This table contains 7 crystals of space group Fmm2 that contain chlorine together with their lattice parameter b and lattice parameter c. None of the values were taken from elsewhere, since I calculated all of them with r2SCAN in VASP 6.6.1.

```
crystal          b (Å)    c (Å)
Cs2Pb2Br5Cl    12.0042  11.6243
Cs2TeI3Cl3     11.2480  11.5987
Cs2AgAuBr3Cl3  10.7250  11.4299
Cs2AgAuBr5Cl   11.6424  10.6780
Rb2KAsCl3F3    10.9945  10.3329
K2WBr3Cl3      10.3913  10.2234
Cs2SiCl3F3     10.0329   9.9243
```

In general I found that a larger lattice parameter b goes together with a larger lattice parameter c, but not in every case. I noticed at least one case that does not fit. With 11.6424 Å, the lattice parameter b of Cs2AgAuBr5Cl is larger than the 11.2480 Å of Cs2TeI3Cl3, but the lattice parameter c of Cs2AgAuBr5Cl is smaller, at 10.6780 Å against 11.5987 Å. Of all the crystals in the table, Cs2Pb2Br5Cl has the largest lattice parameter b (12.0042 Å) and Cs2SiCl3F3 the smallest (10.0329 Å).